## Mean nearest-neighbour distance and density of crystals of space group I4/mmm

The table holds mean nearest-neighbour distance and density for 7 crystals of space group I4/mmm. The values come from MACE-MPA-0+D3(BJ) calculations run in MACE 0.3.16.

```
crystal,mean nearest-neighbour distance (Å),density (g/cm³)
Sr3Sn2O7,2.17,5.881
SnCl4,2.43,3.241
Sr3Zr2O7,2.21,5.080
Sc3In2N5,2.23,6.116
Rb2MnF4,2.35,3.850
Ge,2.46,4.949
Na2MnF4,2.12,2.803
```

In this table, density and mean nearest-neighbour distance show no clear relation.